## Minimum direct gap and mean nearest-neighbour distance of crystals of three elements

Below are 12 crystals of three elements. Their minimum direct gap and mean nearest-neighbour distance were calculated with HSE12s. The program was VASP 6.6.1. Unlike the other values, the mean atomic mass is fixed by the formula.

```
crystal                mean atomic mass (u)  minimum direct gap (eV)  mean nearest-neighbour distance (Å)
HfIrAs (half-Heusler)                   149                      0.4                                 2.62
HfPdSn (half-Heusler)                   135                      1.6                                 2.72
ZrIrAs (half-Heusler)                   119                      1.2                                 2.63
ZrPdSn (half-Heusler)                   105                      1.3                                 2.74
TiIrAs (half-Heusler)                   105                      1.7                                 2.53
HfPbO3 (R3m)                             87                      4.3                                 2.09
CuBiS2 (I-42d)                           84                      1.6                                 2.46
GaInAs2 (P3m1)                           84                      0.5                                 2.50
ZnSnAs2 (I-42d)                          83                      0.8                                 2.51
PbZrO3 (R3m)                             69                      4.3                                 2.10
PbTiO3 (R3m)                             61                      3.6                                 1.98
CsNO3 (R3m)                              39                      5.8                                 1.62
```

- Crystals with a larger mean nearest-neighbour distance mostly have a higher mean atomic mass as well.
- Compare ZrPdSn with HfIrAs. ZrPdSn has a mean nearest-neighbour distance of 2.74 Å, HfIrAs one of 2.62 Å. Still, ZrPdSn has a lower mean atomic mass, with 105 u against 149 u.
- The largest mean nearest-neighbour distance in the table belongs to ZrPdSn, at 2.74 Å. The smallest belongs to CsNO3, at 1.62 Å.